What this table holds is the lattice parameter a, elastic constant C11 and elastic constant C44 of 6 crystals of space group P6/mmm that contain cobalt. None of it is measured: every value comes from PBEsol calculations run in the unnamed code.

```
crystal    a (Å)  C11 (GPa)  C44 (GPa)
ThCo2H2   4.1438      230.4         38
ZnCo      4.8062      227.4         41
CoSn      5.2188      254.1         78
GaCo3Ge2  4.9579      293.2         93
ZrCo6Si6  4.8492      386.9        127
CeYCo6B4  4.9556      407.6        128
```

- Of all the crystals here, the elastic constant C11 is highest for CeYCo6B4 (407.6 GPa) and lowest for ZnCo (227.4 GPa).
- There is a tendency here: where the elastic constant C44 is higher, the elastic constant C11 is usually higher too.
- An exception is ZnCo: its elastic constant C44 is higher than that of ThCo2H2 (41 GPa against 38 GPa), yet its elastic constant C11 is lower (227.4 GPa against 230.4 GPa).